The table below lists the maximum zone-centre phonon frequency without LO shift, band gap, minimum optical phonon frequency and density of 6 crystals of space group P-3m1 that contain oxygen. All values were calculated with PBE in GPAW 26.7.0.

| crystal | max. phonon at Γ, no LO shift (cm⁻¹) | band gap (eV) | min. optical phonon at Γ (cm⁻¹) | density (g/cm³) |
|---|---|---|---|---|
| K3NaCr2O8 | 948.4 | 2.9 | 26.94 | 2.649 |
| Ba2SrO3 | 393.4 | 2.5 | 55.07 | 5.548 |
| LaScO3 | 613.1 | 3.0 | 67.56 | 5.505 |
| Sr2CaO3 | 454.0 | 3.4 | 93.96 | 4.434 |
| Mg2GeO4 | 775.9 | 3.3 | 120.07 | 3.837 |
| Mg2ZnO3 | 598.5 | 2.9 | 132.75 | 4.580 |

Of the crystals in the table, Ba2SrO3 had the highest density, at 5.548 g/cm³, and K3NaCr2O8 the lowest, at 2.649 g/cm³. Crystals with a higher density generally had a lower maximum zone-centre phonon frequency without LO shift. This did not hold for LaScO3 and Sr2CaO3. The density of LaScO3, 5.505 g/cm³, exceeded that of Sr2CaO3, 4.434 g/cm³, but the maximum zone-centre phonon frequency without LO shift of LaScO3 was higher, at 613.1 cm⁻¹ against 454.0 cm⁻¹.